Crystals that contain sulfur: calculated effective electron mass and density

For 7 crystals that contain sulfur we collect here the effective electron mass and density, obtained from calculations with rev-vdW-DF2 in VASP 6.6.1.

```
crystal        structure  electron mass (mₑ)  density (g/cm³)
Pb2SeS              Amm2               0.142              8.0
Ga4Te2SeS             Cm               0.162              5.0
Bi2Sb2TeSe3S2         Cm               0.232              6.4
Ge4SeS3               Pm               0.264              4.5
Hg2SO4              P2/c               0.372              6.9
ZnSn7S8               Cm               0.392              4.9
WMo3Te4Se3S           Pm               0.862              7.5
```

In this set, no crystal exceeds WMo3Te4Se3S in effective electron mass (0.862 mₑ), and none falls below Pb2SeS (0.142 mₑ). The density does not follow the effective electron mass in any recognisable way across this set.